Table of defect formation energy, outward shift of the neighbours and maximum shift of a host atom for point defects in crystals that contain boron

For 10 point defects in crystals that contain boron we calculated defect formation energy, outward shift of the neighbours and maximum shift of a host atom with rev-vdW-DF2, using VASP 6.6.1, and collected the results in the table.

```
crystal,crystal structure,defect,defect formation energy (eV),mean outward shift of neighbours (Å),max. shift of a host atom (Å)
BN,Fmm2,"B vacancy, +0.75% biaxial strain in the (010) plane, cell of 23 atoms",9.942,0.098,0.11
AlB2N3,Cm,"B vacancy, cell of 35 atoms",8.520,0.218,0.43
AlBN2,Cm,"B vacancy, cell of 31 atoms",7.804,0.234,0.34
ScB7N8,Cm,"N vacancy (site 5 of 8), cell of 47 atoms",5.491,0.023,0.87
AlB3N4,Pm,"Al vacancy, cell of 31 atoms",4.858,-0.017,0.49
BPS4,I222,"B vacancy, +2.4% biaxial strain in the (001) plane, cell of 35 atoms",3.703,0.188,0.23
NbBSe,R-3m,"Se vacancy, cell of 23 atoms",2.435,0.045,0.05
GaBSbN,R3m,"B-on-Ga antisite, cell of 28 atoms",2.083,-0.413,0.44
BSbN2,P-3m1,"Sb vacancy, cell of 31 atoms",1.361,-0.228,0.23
GaBS2,P-6m2,"Ga-on-B antisite, cell of 32 atoms",-0.261,0.299,0.30
```

For the defect formation energy, the two ends of the table are the Ga-on-B antisite in GaBS2 at -0.261 eV and the B vacancy in BN at 9.942 eV. The defect formation energies do not follow the outward shifts of the neighbours in any recognisable pattern. Here the defects carry no charge, and their energies refer to exchange of atoms with the pure elements.